This table holds calculated lattice parameter b and lattice parameter a for 6 crystals of space group Iba2. The method was r2SCAN, and the program was VASP. The mean atomic mass is not a calculated result. It follows from the formula.

```
crystal,mean atomic mass (u),b (Å),a (Å)
SiC,20,5.520,5.40
GeB,42,6.420,5.39
GeC,42,5.710,5.69
SiGe,50,6.793,6.79
SiSn,73,7.332,7.33
GeSn,96,7.508,7.48
```

In most cases, where the lattice parameter b is larger, the mean atomic mass is higher. Top of the range in lattice parameter b: GeSn, 7.508 Å. Bottom: SiC, 5.520 Å.